Crystals of space group P-1: effective electron mass and band gap

The table lists the effective electron mass and band gap of 8 crystals of space group P-1, calculated with PBE in VASP. The crystal structures come from an earlier relaxation with PBEsol.

| crystal | electron mass (mₑ) | band gap (eV) |
|---|---|---|
| Hf2SiGeO8 | 0.7 | 2.914 |
| Hf2SiSnO8 | 0.5 | 3.004 |
| HfSi2GeO8 | 0.5 | 2.826 |
| Na4SnO4 | 0.4 | 2.199 |
| SrCaMg2O8 | 1.7 | 3.093 |
| Na4PbO4 | 0.4 | 1.406 |
| Na4GeO4 | 0.4 | 2.962 |
| RuAs4 | 0.4 | 0.392 |

A larger band gap usually goes with a larger effective electron mass in this set. One exception is Na4GeO4 compared with HfSi2GeO8. Its band gap is larger (2.962 eV against 2.826 eV), while its effective electron mass is smaller (0.4 mₑ against 0.5 mₑ). Crystals that contain silicon, 3 in all, average 2.915 eV in band gap, against 2.010 eV for the remainder. Down the group, the band gap drops steadily: Na4GeO4 2.962 eV, Na4SnO4 2.199 eV, Na4PbO4 1.406 eV. SrCaMg2O8 tops the table in band gap with 3.093 eV. RuAs4 sits at the bottom with 0.392 eV.

Measured band gaps are usually larger than those that PBE gives. These calculations do not establish that every crystal here can be made. Some exist only on paper.